# Arsenic-doped crystals that contain oxygen, with substitution energy, maximum gap near the Fermi level and maximum atomic spin moment

Each of the 10 arsenic-doped crystals that contain oxygen in this table has its substitution energy, maximum gap near the Fermi level and maximum atomic spin moment given, calculated with r2SCAN in VASP 6.6.1.

```
crystal   crystal structure                      defect  substitution energy (eV)  max. gap near the Fermi level (eV)  max. spin moment of an atom (μB)
CaO               rock salt  As-doped, cell of 32 atoms                       8.2                                 2.7                             0.338
TiO2                   Pnma  As-doped, cell of 24 atoms                       7.2                                 0.6                             0.365
SiCO4                I4_1md  As-doped, cell of 24 atoms                       7.8                                 1.9                             0.287
Li2O           antifluorite  As-doped, cell of 48 atoms                       8.2                                 3.4                             0.342
PbTiO3                 P4mm  As-doped, cell of 30 atoms                       6.3                                 0.7                             0.290
In2Si2O7              Fd-3m  As-doped, cell of 44 atoms                       9.6                                 1.0                             0.210
ZnAlNO               Pmc2_1  As-doped, cell of 32 atoms                       7.6                                 0.8                             0.299
SiGe3O8                Cmmm  As-doped, cell of 24 atoms                       8.6                                 0.9                             0.340
Ta2O5                  Cmmm  As-doped, cell of 28 atoms                       7.0                                 0.8                             0.411
MgO               rock salt  As-doped, cell of 54 atoms                       9.1                                 3.6                             0.385
```

The maximum gap near the Fermi level ranges from 0.6 eV for As-doped TiO2 up to 3.6 eV for As-doped MgO. Crystals with a higher substitution energy mostly have a larger maximum gap near the Fermi level too. As-doped In2Si2O7 and As-doped Li2O go against this. As-doped In2Si2O7 has the higher substitution energy, 9.6 eV to 8.2 eV, while its maximum gap near the Fermi level of 1.0 eV is smaller than the 3.4 eV of As-doped Li2O.